# Crystals of three elements: density, refractive index at 589 nm and band gap

Given below are density, refractive index at 589 nm and band gap of 6 crystals of three elements, as calculated with r2SCAN using VASP.

| crystal | density (g/cm³) | refractive index at 589 nm | band gap (eV) |
|---|---|---|---|
| CaHF (P-43m) | 2.478 | 1.715 | 4.158 |
| Al7InN8 (P-3m1) | 4.782 | 2.320 | 4.425 |
| VTlF8 (Amm2) | 5.073 | 1.954 | 2.052 |
| SrSnO3 (I4/mcm) | 6.342 | 2.020 | 2.489 |
| TiPbSe3 (cubic perovskite) | 6.553 | 2.517 | 0.000 |
| ZnPb3Se4 (Pm-3m) | 7.654 | 4.180 | 0.000 |

ZnPb3Se4 has the highest density in the table, at 7.654 g/cm³. CaHF has the lowest, at 2.478 g/cm³. Where the band gap is larger, the density is usually lower. The trend is not followed by Al7InN8 and CaHF. The band gap of Al7InN8 is larger (4.425 eV, against 4.158 eV for CaHF), while the density of Al7InN8, at 4.782 g/cm³, is higher than the 2.478 g/cm³ of CaHF.